### Mean nearest-neighbour distance, net spin moment per atom, work function and density of states near the Fermi level in a set of films with (110) faces

We consider 10 films with (110) faces. Their mean nearest-neighbour distance, net spin moment per atom, work function and density of states near the Fermi level were calculated with VASP at the LDA level and are listed below.

```
crystal        crystal structure                     film  mean nearest-neighbour distance (Å)  net moment per atom (μB)  work function (eV)  DOS within 0.2 eV of the Fermi level (states/eV per atom)
In2CoNi(110)              P4/mmm                    8.6 Å                               2.5895                      0.06                4.84                                                      0.741
Cd3NiO4(110)                   –  14 Å, Ni at the surface                               2.0361                      0.07                5.42                                                      0.340
Cr3Te(110)                 Fm-3m                    8.3 Å                               2.2642                      0.15                4.32                                                      1.083
CeY2Te3(110)                   –    8 Å, Y at the surface                               3.1747                      0.17                3.34                                                      2.119
CoCuAg(110)                 I4mm                    7.4 Å                               2.4087                      0.53                4.86                                                      0.994
CeTe(110)                      –   8 Å, Ce at the surface                               3.1918                      0.64                3.10                                                      4.309
MnNi2Sb(110)             Heusler                    8.3 Å                               2.4607                      0.95                4.69                                                      0.617
FeCoRuSi(110)              F-43m                    4.0 Å                               2.3685                      0.99                5.06                                                      0.890
Fe2CoNi(110)              P4/mmm                    8.1 Å                               2.3501                      1.90                5.15                                                      0.983
FeCo(110)              CsCl type                    7.8 Å                               2.3509                      2.13                5.26                                                      0.832
```

The density of states near the Fermi level ranges from 0.340 states/eV per atom for Cd3NiO4(110) to 4.309 states/eV per atom for CeTe(110). The density of states near the Fermi level and the work function tend to move in opposite directions: where the density of states near the Fermi level is higher, the work function is usually smaller. An exception is Fe2CoNi(110). Its density of states near the Fermi level of 0.983 states/eV per atom exceeds the 0.617 states/eV per atom of MnNi2Sb(110), but its work function, 5.15 eV, is larger than that of MnNi2Sb(110), 4.69 eV. A mean density of states near the Fermi level of 2.504 states/eV per atom is found for the 3 crystals that contain tellurium, compared with 0.771 states/eV per atom for the rest.